### Computed Fermi velocity and maximum atomic spin moment across crystals that contain nitrogen

This table gives the Fermi velocity and maximum atomic spin moment of 10 crystals that contain nitrogen as calculated with PBEsol in FLEUR. Structural relaxation was not part of these runs. It had been done before, with PBE. The mean atomic mass is given for reference and is obtained from the formula alone.

```
crystal           mean Fermi velocity (×10⁵ m/s)  mean atomic mass (u)  max. spin moment of an atom (μB)
HfCrN2 (P4/mmm)                              5.8                    65                               2.7
ZrCrN2 (P-6m2)                               3.7                    43                               2.6
ZrVN2 (P4/mmm)                               3.7                    43                               1.1
CrWN2 (P-6m2)                                2.7                    66                               1.1
TiMoCN (P3m1)                                2.6                    42                               0.2
VCoN2 (R-3m)                                 2.6                    34                               0.8
VN (zinc blende)                             2.4                    32                               0.1
CrN (rock salt)                              2.2                    33                               2.2
MnMoN2 (P-6m2)                               1.8                    45                               2.7
EuSnN2 (P3m1)                                0.9                    75                               6.5
```

The largest maximum atomic spin moment in this set belongs to EuSnN2 (6.5 μB) and the smallest to VN (0.1 μB). As a rule, where the maximum atomic spin moment is larger, the mean atomic mass is higher too.

ZrCrN2 and CrWN2 go against this tendency: ZrCrN2 has the larger maximum atomic spin moment (2.6 μB against 1.1 μB), yet its mean atomic mass is lower, 43 u against 66 u. A mean maximum atomic spin moment of 0.7 μB is found for the 3 crystals that contain vanadium, compared with 2.6 μB for all others.